### Estimated Vickers hardness, longitudinal speed of sound and elastic constant C13 of crystals that contain aluminium

Below are 6 crystals that contain aluminium. For each, the estimated Vickers hardness, longitudinal speed of sound and elastic constant C13 are given. The values come from MACE-MPA-0+D3(BJ) calculations in MACE 0.3.16.

```
crystal      structure  estimated Vickers hardness (GPa)  longitudinal speed of sound (km/s)  C13 (GPa)
Al2Ga2InSb5        R3m                                 3                               4.065         31
Al2GaInSb4       P-4m2                                 3                               4.144         45
GaAlSb2          P-4m2                                 4                               4.354         47
AlIn2AsP2         P3m1                                 4                               5.077         44
Al4SbAsP2          R3m                                 5                               6.262         56
Al5As3P2           R3m                                 6                               6.651         58
```

As a rule, the elastic constant C13 is higher where the estimated Vickers hardness is higher. The rule is not strict. Not every pair fits. For AlIn2AsP2 the estimated Vickers hardness is 4 GPa and the elastic constant C13 is 44 GPa. For Al2GaInSb4 they are 3 GPa and 45 GPa. The elastic constant C13 of AlIn2AsP2 is lower, although its estimated Vickers hardness is higher. Al5As3P2 has the highest elastic constant C13 in the table, 58 GPa. Al2Ga2InSb5 has the lowest elastic constant C13, 31 GPa. Crystals that contain indium: 3 entries, mean elastic constant C13 40 GPa. All others: mean elastic constant C13 54 GPa. Some of these crystals exist only as calculations. Whether all of them can be made is not shown here.